This table covers 8 films that contain titanium. It shows the work function and density of states near the Fermi level of each. The values were computed with PBEsol, using GPAW. The structures used here come from a relaxation with PBE.

| crystal | crystal structure | film | work function (eV) | DOS within 0.2 eV of the Fermi level (states/eV per atom) |
|---|---|---|---|---|
| Zr3Ti2C5(001) | – | 12 Å, Ti at the surface | 4.942 | 0.191 |
| Hf2TiC3(110) | – | 10 Å, Ti at the surface | 4.051 | 0.312 |
| Ti2Nb3C5(001) | – | 11 Å, Ti at the surface | 4.042 | 0.421 |
| TiAl2(100) | Cmmm | 11.8 Å | 4.243 | 0.643 |
| TiVSi4(010) | Amm2 | 5.2 Å | 4.587 | 0.725 |
| TiSi2(001) | Fddd | 6.4 Å | 3.853 | 0.919 |
| Ti2O3(0001) | R-3c | 9.3 Å | 3.168 | 1.044 |
| Ti2Ag(001) | I4/mmm | 12.1 Å | 4.028 | 1.713 |

The work function mostly falls as the density of states near the Fermi level grows. A few crystals may break this pattern. TiVSi4(010) and Hf2TiC3(110) go against this tendency. TiVSi4(010) has the higher density of states near the Fermi level, 0.725 states/eV per atom against 0.312 states/eV per atom. Yet its work function is larger, 4.587 eV against 4.051 eV.